We calculated the distance to the site's neighbours, density of states near the Fermi level and change in volume per atom of 15 point defects in crystals that contain platinum with PBE+D3(BJ) in the unnamed code. The results are collected in the table below.

\begin{tabular}{lrrrrr}
\hline
crystal & crystal structure & defect & mean distance to neighbours (Å) & DOS within 0.4 eV of the Fermi level (states/eV per atom) & change in volume (\%) \\
\hline
PtSnTe4 & P2/m & In-doped, cell of 24 atoms & 2.966 & 0.381 & -0.295 \\
ZrPtSe2S2 & P-3m1 & Sb-doped, cell of 48 atoms & 2.920 & 0.180 & -0.122 \\
TaPt3Se6S2 & Pm & Sb-doped, cell of 36 atoms & 2.734 & 0.265 & 0.220 \\
Pt3Se4S2 & P3m1 & Br-doped, cell of 36 atoms & 2.641 & 0.267 & 2.072 \\
Pt5Se8S2 & P-3m1 & 3.12\% Sb & 2.639 & 0.248 & 0.646 \\
PtSe2 & CdI2 type & Te-doped, cell of 27 atoms & 2.634 & 0.273 & 1.511 \\
Pt2Se3S & P3m1 & 16.7\% Sb & 2.618 & 0.277 & 1.403 \\
PtTe2 & CdI2 type & As-doped, cell of 27 atoms & 2.591 & 0.340 & -1.436 \\
TiPtS4 & P-3m1 & In-doped, cell of 24 atoms & 2.585 & 0.180 & 0.637 \\
PtSeS & P3m1 & 25\% Cl & 2.585 & 0.323 & 3.706 \\
Pt2TeSeS2 & Pm & 12.5\% As & 2.507 & 0.232 & -0.707 \\
PtTeSe & P3m1 & 16.7\% P & 2.452 & 0.293 & -1.671 \\
Pt3SnSe6S2 & P3m1 & P-doped, cell of 48 atoms & 2.409 & 0.207 & -0.618 \\
PtSnSe3S & P3m1 & P-doped, cell of 24 atoms & 2.388 & 0.232 & -2.198 \\
VPtTe2Se2 & Pm & N-doped, cell of 24 atoms & 2.083 & 0.495 & -1.789 \\
\hline
\end{tabular}

In this table, the density of states near the Fermi level and the change in volume per atom show no clear relation.